Crystals of three elements and their calculated effective electron mass and volume per atom

The table below lists the effective electron mass and volume per atom of 7 crystals of three elements, all calculated with PBE+U in SIESTA.

```
crystal           electron mass (mₑ)  volume per atom (Å³)
NbVS5 (Pmn2_1)                  0.76                 29.14
Ba3HfO5 (I4/mcm)                0.40                 19.19
HfTiO4 (Pmc2_1)                 1.66                 19.07
GeCO4 (F-43m)                   0.52                 15.68
ZrHf3O8 (C222)                  0.64                 14.39
CaZrO3 (Imma)                   0.69                 13.39
WSO6 (P4mm)                     1.25                 12.87
```

Between the effective electron mass and the volume per atom there is no clear relation in this table.